## Computed values for films with (11-20) faces that contain carbon: band gap, surface energy and electron affinity

Below are the band gap, surface energy and electron affinity of 8 films with (11-20) faces that contain carbon. All values come from calculations with PBE in GPAW.

```
crystal            crystal structure    film  band gap (eV)  surface energy (J/m²)  electron affinity (eV)
Ge3C(11-20)                     P3m1   7.3 Å           0.20                    0.3                   4.277
Al2CO(11-20)                   P-6m2  10.4 Å           2.34                    1.2                   2.915
TiSiC2(11-20)                   P3m1   9.7 Å           0.94                    1.8                   3.264
SiSnC2(11-20)                    R3m  10.0 Å           0.40                    1.8                   4.580
KCaCO3F(11-20)                 P-6m2  10.3 Å           3.96                    0.4                   1.706
K2PdC2(11-20)                  P-3m1   5.2 Å           0.96                    0.3                   0.748
Si3GeSn2C4(11-20)               P3m1   3.4 Å           0.89                    0.8                   3.803
SnGeSiC(11-20)                  P3m1   3.7 Å           0.75                    0.7                   3.989
```

The electron affinity mostly runs against the band gap: crystals with a larger band gap generally show a smaller electron affinity. Not every pair follows the tendency. Al2CO(11-20) has the larger band gap (2.34 eV, compared with 0.96 eV for K2PdC2(11-20)), yet its electron affinity is larger (2.915 eV, compared with 0.748 eV).